Table of maximum gap near the Fermi level and change in volume per atom: point defects in crystals that contain silicon

Each row below is one of 6 point defects in crystals that contain silicon, with its maximum gap near the Fermi level and change in volume per atom as calculated by VASP 6.6.1 using PBEsol.

```
crystal   crystal structure                      defect  max. gap near the Fermi level (eV)  change in volume (%)
Si3Ge5                P-43m  As-doped, cell of 32 atoms                               0.209                  0.55
BaSi2                  Pnma  Ga-doped, cell of 24 atoms                               0.394                 −0.22
SiC                  P6_3mc                    4.17% Al                               1.342                  0.70
Si3N4                P6_3/m                     3.12% C                               2.816                  0.71
SiO2                  I-42d   N-doped, cell of 24 atoms                               4.120                  1.25
Sc2Si2O7               C2/m  Lu-doped, cell of 33 atoms                               4.473                  1.29
```

Looking at maximum gap near the Fermi level and change in volume per atom side by side, most crystals with a larger maximum gap near the Fermi level also show a larger change in volume per atom. The trend does not hold for Ga-doped BaSi2 and As-doped Si3Ge5. Ga-doped BaSi2 has a larger maximum gap near the Fermi level than As-doped Si3Ge5 (0.394 eV and 0.209 eV). Its change in volume per atom of −0.22 % is still smaller than the 0.55 % of As-doped Si3Ge5. If you sort by maximum gap near the Fermi level, Lu-doped Sc2Si2O7 comes out on top with 4.473 eV, while As-doped Si3Ge5 sits at the bottom with 0.209 eV.